### Crystals that contain oxygen, minimum direct gaps

I calculated the minimum direct gaps of 9 crystals that contain oxygen with r2SCAN+D3(BJ) in VASP, and the table below lists the results. All geometries come from an earlier relaxation with PBEsol. The mean atomic mass is fixed by the formula, so it is not part of the calculated results.

| crystal | structure | mean atomic mass (u) | minimum direct gap (eV) |
|---|---|---|---|
| Bi2TeCl2O | P-4m2 | 105.41 | 1.12 |
| Ag2O | Pn-3m | 77.25 | 0.29 |
| CdSnO3 | Pnma | 55.82 | 1.50 |
| SnO2 | Fddd | 50.24 | 2.64 |
| GeO2 | rutile | 34.88 | 2.28 |
| Ge2CO6 | C222 | 28.14 | 4.18 |
| SiGeO4 | I4_1md | 27.45 | 3.80 |
| SiO2 | rutile | 20.03 | 6.31 |
| Si2CO6 | C222 | 18.24 | 6.73 |

Of all rows, Si2CO6 shows the largest minimum direct gap, at 6.73 eV. The smallest minimum direct gap belongs to Ag2O, at 0.29 eV. The mean atomic mass and the minimum direct gap tend to move in opposite directions in this table, although a few rows break the pattern.

One exception is Bi2TeCl2O: its mean atomic mass is higher than that of Ag2O (105.41 u against 77.25 u), yet its minimum direct gap is larger (1.12 eV against 0.29 eV). I split the table: the 3 crystals that contain silicon average 5.61 eV in minimum direct gap, the remaining ones 2.00 eV.